Using VASP at the r2SCAN+rVV10 level, we computed the effective hole mass and lattice parameter a of 10 crystals of space group R-3. The table collects these results.

| crystal | hole mass (mₑ) | a (Å) |
|---|---|---|
| CrSiS3 | 3.46 | 5.921 |
| CrCl3 | 2.77 | 5.950 |
| AgBiP2Se6 | 1.49 | 6.667 |
| NiPSe3 | 1.16 | 6.139 |
| MgAsSe3 | 0.90 | 6.497 |
| SnPS3 | 0.68 | 6.583 |
| Ge2O3 | 0.68 | 4.845 |
| HfSnO3 | 0.54 | 5.365 |
| Si3SnO6 | 0.45 | 4.807 |
| PbPTe3 | 0.42 | 7.458 |

The effective hole mass is largest for CrSiS3, at 3.46 mₑ, and smallest for PbPTe3, at 0.42 mₑ. Sorting the crystals by lattice parameter a does not bring any order into the effective hole mass. Split the table into the 3 crystals that contain oxygen and the rest. The mean effective hole mass is 0.56 mₑ in the first group and 1.55 mₑ in the second.